### Results for sheets that contain selenium: minimum direct gap and effective electron mass

For 9 sheets that contain selenium, the table gives the minimum direct gap and effective electron mass, all calculated in GPAW 26.7.0 at the GLLB-SC level. Before these calculations, all structures had been relaxed with PBE+D3(BJ).

```
crystal,form,minimum direct gap (eV),electron mass (mₑ)
BiSb3Te4Se2,single layer,1.524,0.1
Bi2Se3,3 layers,0.882,0.1
InSe,3 layers,1.594,0.2
HfSe2,3 layers,2.119,0.4
ZrHfSe2S2,single layer,1.464,0.4
W2MoSe3S3,single layer,2.336,0.4
ZrSeS,3 layers,1.923,0.5
PtSnSeS3,single layer,2.408,0.5
Mo2Se3S,single layer,2.186,0.6
```

Among these, PtSnSeS3 has the largest minimum direct gap (2.408 eV) and Bi2Se3 has the smallest minimum direct gap (0.882 eV). There is a general tendency here: the effective electron mass is mostly larger where the minimum direct gap is larger. Not every pair fits. The minimum direct gap of W2MoSe3S3 is larger than that of ZrSeS (2.336 eV against 1.923 eV), and still the effective electron mass of W2MoSe3S3 is smaller (0.4 mₑ against 0.5 mₑ).